The net spin moment per atom and degree of spin polarisation near the Fermi level of 6 crystals of space group Cmmm were calculated with VASP 6.6.1 at the rSCAN level and are collected in the table. Relaxation of the structures had been done with PBEsol ahead of these runs.

```
crystal  net moment per atom (μB)  degree of spin polarisation (%)
TiTaO4                        0.1                            72.98
VSnS4                         0.2                            69.21
NbRuO4                        0.2                            67.14
FeCo                          2.3                            48.93
CoCu3                         0.5                            45.35
FeCuBr4                       0.8                            23.69
```

In most cases a crystal with a higher degree of spin polarisation near the Fermi level has a smaller net spin moment per atom. One exception is FeCo, whose degree of spin polarisation near the Fermi level of 48.93 % is higher than the 45.35 % of CoCu3, whilst its net spin moment per atom, 2.3 μB, is larger than 0.5 μB. Of these crystals, TiTaO4 has the highest degree of spin polarisation near the Fermi level, at 72.98 %, whilst FeCuBr4 has the lowest degree of spin polarisation near the Fermi level, at 23.69 %.